The net spin moments per atom given here for 7 crystals of three elements were obtained by calculation, with r2SCAN as the method and GPAW as the code. While the other values are calculated, the mean atomic mass is simply obtained from the chemical formula.

| crystal | mean atomic mass (u) | net moment per atom (μB) |
|---|---|---|
| NiAuF6 (R-3) | 46 | 0.125 |
| Al2Co5Cu3 (Pm) | 54 | 0.858 |
| Cr2NiO4 (spinel) | 32 | 0.571 |
| TiCu2O4 (spinel) | 34 | 0.286 |
| MnWO4 (P2/c) | 50 | 0.833 |
| CaRuO3 (I4/mcm) | 38 | 0.400 |
| AlCoRu (half-Heusler) | 62 | 0.902 |

Comparing the columns shows that a larger net spin moment per atom mostly accompanies a higher mean atomic mass, even if the pattern has exceptions. Not every pair fits the tendency. The mean atomic mass of NiAuF6 (46 u) is higher than that of Cr2NiO4 (32 u), but the net spin moment per atom of NiAuF6, 0.125 μB, is smaller than the 0.571 μB found for Cr2NiO4. Among all entries, AlCoRu shows the largest net spin moment per atom and NiAuF6 the smallest net spin moment per atom, with values of 0.902 μB and 0.125 μB respectively.